# On the Fermi velocities of crystals of four elements

For 10 crystals of four elements, the Fermi velocities were calculated with rSCAN using GPAW 26.7.0, and the results are gathered in the following table. Before these calculations were carried out, the crystal structures had been relaxed with a different method, r2SCAN. It should be kept in mind that the mean atomic mass is determined by the formula and is not an outcome of the calculations.

| crystal | structure | mean Fermi velocity (×10⁵ m/s) | mean atomic mass (u) |
|---|---|---|---|
| HfNbCN | P4/mmm | 8.482 | 74.35 |
| ZrNbCN | P4/mmm | 8.117 | 52.54 |
| GaGePbH | P3m1 | 5.858 | 87.64 |
| TaAlRhRu | P4mm | 4.523 | 102.98 |
| TaWSiC | R3m | 4.340 | 101.22 |
| NbAlRhRu | P4mm | 4.264 | 80.97 |
| ZrTaZnPt | P4mm | 4.097 | 133.16 |
| HfTaZnPt | P4mm | 4.088 | 154.97 |
| NbWSiC | R3m | 4.031 | 79.21 |
| TiWSiC | R3m | 3.937 | 67.95 |

In this table, the Fermi velocity and the mean atomic mass do not appear to be related in any clear way. HfTaZnPt and NbWSiC have nearly the same Fermi velocity, 4.088 ×10⁵ m/s and 4.031 ×10⁵ m/s, yet their values of mean atomic mass differ clearly, at 154.97 u and 79.21 u.

Calculations like these leave open whether all of the crystals can be produced, and a number of them have so far existed only on paper.